## A computational survey of formation energy and volume per atom in crystals of space group F-43m

We report the formation energy and volume per atom of 11 crystals of space group F-43m. All values were obtained from optB88-vdW calculations performed with CP2K 2026.2.

```
crystal,formation energy (eV/atom),volume per atom (Å³)
Ga5CuSe8,-0.4487,22.858
MgGaAgPt,-0.2935,16.852
KNbCl6,-1.7532,29.093
CsKNaYCl6,-2.4122,30.085
In5CuSe8,-0.4931,26.767
Al5CuSe8,-0.8671,21.640
CsRbNaYCl6,-2.4393,30.262
TiAlIrW,-0.3540,14.975
TaNb5,0.1738,18.950
CsNaYTlCl6,-2.2115,30.023
TiAlRuW,-0.1726,14.957
```

Crystals with a higher formation energy tend to have a smaller volume per atom. This tendency is not without exceptions. Although TaNb5 has the higher formation energy (0.1738 eV/atom against -0.3540 eV/atom for TiAlIrW), its volume per atom of 18.950 Å³ is larger than that of TiAlIrW, 14.975 Å³.